# Crystals of three elements: calculated minimum optical phonon frequency and density of states near the Fermi level

The table below lists 9 crystals of three elements together with their minimum optical phonon frequency and density of states near the Fermi level, all of which were calculated with r2SCAN in the unnamed code.

| crystal | structure | min. optical phonon at Γ (cm⁻¹) | DOS within 0.2 eV of the Fermi level (states/eV per atom) |
|---|---|---|---|
| ScVN2 | R-3m | 205.7 | 0.455 |
| Mo2SbAs | P-6m2 | 155.3 | 0.497 |
| TaGeC2 | P6_3mc | 52.9 | 0.285 |
| MnCo2Ge | Heusler | 222.1 | 0.317 |
| ZnAgPt2 | Pmmm | 74.3 | 0.315 |
| Ta3Mo3N4 | P4mm | 74.1 | 0.304 |
| CuAgSn | half-Heusler | 116.4 | 0.346 |
| MnAlCo2 | Heusler | 246.0 | 0.575 |
| Ni3Cu3Sn2 | P-6m2 | 92.1 | 0.527 |

Crystals with a higher minimum optical phonon frequency tend to have a higher density of states near the Fermi level as well, although this is a tendency rather than a strict rule. Compare MnCo2Ge with Ni3Cu3Sn2: MnCo2Ge has the higher minimum optical phonon frequency, 222.1 cm⁻¹ against 92.1 cm⁻¹, while its density of states near the Fermi level of 0.317 states/eV per atom is lower than the 0.527 states/eV per atom of Ni3Cu3Sn2.